### Calculated formation energy and longitudinal speed of sound of crystals of three elements

The table lists the formation energy and longitudinal speed of sound of 17 crystals of three elements, as calculated with PW91 in SIESTA 5.4.2.

<table>
<tr><th>crystal</th><th>formation energy (eV/atom)</th><th>longitudinal speed of sound (km/s)</th></tr>
<tr><td>ScAlO3 (R3c)</td><td>-3.334</td><td>8.91</td></tr>
<tr><td>YSc2N3 (I4/mmm)</td><td>-2.123</td><td>8.57</td></tr>
<tr><td>Sc2InN3 (I4/mmm)</td><td>-1.429</td><td>7.88</td></tr>
<tr><td>AlInO3 (R-3c)</td><td>-2.269</td><td>7.12</td></tr>
<tr><td>ScInO3 (R3c)</td><td>-2.606</td><td>6.77</td></tr>
<tr><td>TaNbP2 (Imm2)</td><td>-0.991</td><td>6.30</td></tr>
<tr><td>GaH2F (P4/mmm)</td><td>-0.736</td><td>6.04</td></tr>
<tr><td>NaLiS (half-Heusler)</td><td>-1.224</td><td>5.54</td></tr>
<tr><td>Al2CuAg (Imm2)</td><td>-0.068</td><td>5.00</td></tr>
<tr><td>InH2F (P4/mmm)</td><td>-0.684</td><td>4.98</td></tr>
<tr><td>KMgAs (P4/nmm)</td><td>-0.775</td><td>4.30</td></tr>
<tr><td>Li2MgPb (P6_3/mmc)</td><td>-0.239</td><td>3.53</td></tr>
<tr><td>LiLaAg2 (P4/mmm)</td><td>-0.126</td><td>3.29</td></tr>
<tr><td>NaBiTe2 (R-3m)</td><td>-0.577</td><td>2.99</td></tr>
<tr><td>KBiTe2 (R-3m)</td><td>-0.676</td><td>2.96</td></tr>
<tr><td>KMgBi (P4/nmm)</td><td>-0.548</td><td>2.95</td></tr>
<tr><td>TlBiTe2 (R-3m)</td><td>-0.330</td><td>2.64</td></tr>
</table>

Of all entries, ScAlO3 has the highest longitudinal speed of sound, at 8.91 km/s, while TlBiTe2 has the lowest, at 2.64 km/s. A tendency is seen for the longitudinal speed of sound to fall as the formation energy rises: a higher formation energy mostly goes with a lower longitudinal speed of sound. An exception is found in Al2CuAg and KBiTe2: the formation energy of Al2CuAg is higher (-0.068 eV/atom against -0.676 eV/atom), yet its longitudinal speed of sound is higher (5.00 km/s against 2.96 km/s). A further exception is found for LiLaAg2 and KMgBi: the formation energy of LiLaAg2 is higher (-0.126 eV/atom against -0.548 eV/atom), yet its longitudinal speed of sound is higher (3.29 km/s against 2.95 km/s). The 4 crystals that contain scandium have a mean longitudinal speed of sound of 8.03 km/s. For the others, the mean is 4.43 km/s.